# Table of crystals that contain silicon with their computed formation energy and mean nearest-neighbour distance

For 12 crystals that contain silicon we calculated the formation energy and mean nearest-neighbour distance with PET-MAD-S 1.6 in UPET, and the table collects the results. Unlike the other columns, the mean atomic mass is fixed by the formula alone.

\begin{tabular}{lrrr}
\hline
crystal & formation energy (eV/atom) & mean nearest-neighbour distance (Å) & mean atomic mass (u) \\
\hline
Si7Pb9 (Cm) & 0.3947 & 2.6474 & 129 \\
VW2SiGe5 (Cm) & 0.0002 & 2.6237 & 90 \\
Ru2SiGe (Heusler) & -0.4275 & 2.5649 & 76 \\
TiTaMoSi6 (P2) & -0.4683 & 2.5335 & 55 \\
Si4GeSn3 (R3m) & 0.1744 & 2.4985 & 68 \\
CuAu3Si4 (P2/m) & 0.1705 & 2.4804 & 96 \\
Zr2Si3Ge5 (R3m) & 0.1396 & 2.4586 & 63 \\
AgSi4 (Fmmm) & 0.3806 & 2.4135 & 44 \\
Si3Ge2C (I-4m2) & 0.3516 & 2.2120 & 40 \\
Si3Pb3N8 (Pm) & 0.0461 & 1.8544 & 58 \\
NaSi2N3 (Cmc2\_1) & -1.2407 & 1.8230 & 20 \\
Si7C9 (Pm) & 0.4469 & 1.7690 & 19 \\
\hline
\end{tabular}

The mean nearest-neighbour distance is largest for Si7Pb9 (2.6474 Å) and smallest for Si7C9 (1.7690 Å). As a rough pattern, crystals with a larger mean nearest-neighbour distance also tend to have a higher mean atomic mass, though not every pair follows it. Not every pair fits. For Ru2SiGe the mean nearest-neighbour distance is 2.5649 Å and for CuAu3Si4 it is 2.4804 Å, so Ru2SiGe is ahead there. Its mean atomic mass, however, is lower: 76 u for Ru2SiGe, 96 u for CuAu3Si4.